# Overview of films with (11-20) faces that contain oxygen with calculated electron affinity, ionisation energy and minimum direct gap

Below are 12 films with (11-20) faces that contain oxygen, each with its electron affinity, ionisation energy and minimum direct gap as calculated with HSE06@PBE in GPAW 26.7.0. Before these calculations, we relax all crystal structures with PBE.

| crystal | crystal structure | film | electron affinity (eV) | ionisation energy (eV) | minimum direct gap (eV) |
|---|---|---|---|---|---|
| AlGaO3(11-20) | R3c | 7.4 Å | 4.593 | 8.388 | 3.8 |
| KBrO3(11-20) | R3m | 9.1 Å | 1.844 | 7.620 | 5.8 |
| Mg3ZnO4(11-20) | P3m1 | 6.6 Å | 2.925 | 6.966 | 4.0 |
| La2WO6(11-20) | R-3 | 6.4 Å | 2.002 | 6.950 | 5.0 |
| MgO(11-20) | P6_3/mmc | 8.8 Å | 2.038 | 6.589 | 4.6 |
| LuYO3(11-20) | P3m1 | 3.6 Å | 1.730 | 6.019 | 4.6 |
| Al2CO(11-20) | P-6m2 | 6.9 Å | 2.634 | 5.861 | 3.5 |
| SnPbO2(11-20) | R3m | 3.8 Å | 2.251 | 5.219 | 3.0 |
| Sr2SO(11-20) | R-3m | 7.9 Å | 1.777 | 4.963 | 3.2 |
| Y2Te2O(11-20) | P-6m2 | 8.0 Å | 2.901 | 4.693 | 1.9 |
| Ba2SO(11-20) | P3m1 | 9.2 Å | 1.570 | 4.645 | 3.1 |
| Cs2O(11-20) | R-3m | 4.3 Å | 1.195 | 3.150 | 2.0 |

Where the minimum direct gap is larger, the ionisation energy is mostly higher too. The tendency does not hold between La2WO6(11-20) and AlGaO3(11-20): the minimum direct gap is 5.0 eV for La2WO6(11-20) and 3.8 eV for AlGaO3(11-20), but the ionisation energy is 6.950 eV for La2WO6(11-20) and 8.388 eV for AlGaO3(11-20), so La2WO6(11-20) has the lower ionisation energy.